# Table of crystals of space group Pm with density and volume per atom

This table holds density and volume per atom of 12 crystals of space group Pm. None of it is measured. I calculated everything with PBE in VASP. The mean atomic mass is not computed. I derived it from the formula.

```
crystal   mean atomic mass (u)  density (g/cm³)  volume per atom (Å³)
K16H                        37              0.9                 69.37
Rb16H                       80              1.6                 82.20
ScAl3N4                     23              3.3                 11.55
MgPtS3                      63              4.4                 23.69
Na16H                       22              1.0                 35.62
Al3S4I                      42              2.7                 26.14
Pd3PtB2                     89             11.4                 13.00
Ca8H                        36              1.6                 36.49
LiBH3                        4              0.9                  7.47
Zr2BeS4                     46              4.0                 19.01
LiAg3Cl3                    62              5.1                 20.35
Ga4AsN3                     49              5.7                 14.33
```

In the series Na16H 1.0 g/cm³, K16H 0.9 g/cm³, Rb16H 1.6 g/cm³, one element steps down its group, but the density does not move in one direction. A higher mean atomic mass tends to go with a higher density, though not in every case. Compare Rb16H and Zr2BeS4. The mean atomic mass of Rb16H is higher (80 u against 46 u), but its density, 1.6 g/cm³, is lower than that of Zr2BeS4, 4.0 g/cm³. I note that Rb16H has the heavier atoms and still the lower density. The reason is the space per atom, 82.20 Å³ for Rb16H compared with 19.01 Å³ for Zr2BeS4. 5 crystals contain hydrogen. Their density averages 1.2 g/cm³, against 5.2 g/cm³ for the remaining ones.